Point defects in crystals that contain magnesium and their calculated maximum atomic spin moment and maximum gap near the Fermi level

Using VASP with PBEsol, we computed the maximum atomic spin moment and maximum gap near the Fermi level of 6 point defects in crystals that contain magnesium, and the table reports the results. All structures used here were relaxed beforehand with r2SCAN.

\begin{tabular}{lrrrr}
\hline
crystal & crystal structure & defect & max. spin moment of an atom (μB) & max. gap near the Fermi level (eV) \\
\hline
MgZnGeO4 & Imma & Cu-doped, cell of 28 atoms & 0.6 & 0.8 \\
MgGa2O4 & Imma & Ga vacancy (4-fold site), cell of 27 atoms & 0.6 & 2.0 \\
MgO & wurtzite & Mg vacancy, cell of 47 atoms & 0.4 & 3.1 \\
MgO2 & Pa-3 & Mg vacancy, cell of 23 atoms & 0.2 & 3.3 \\
MgCdC2O6 & R-3 & Li-doped, cell of 40 atoms & 0.1 & 3.6 \\
Mg2SiSnO6 & R3 & Al-doped, cell of 70 atoms & 0.0 & 3.6 \\
\hline
\end{tabular}

The maximum atomic spin moment and the maximum gap near the Fermi level broadly move in opposite directions: a larger maximum atomic spin moment usually goes with a smaller maximum gap near the Fermi level.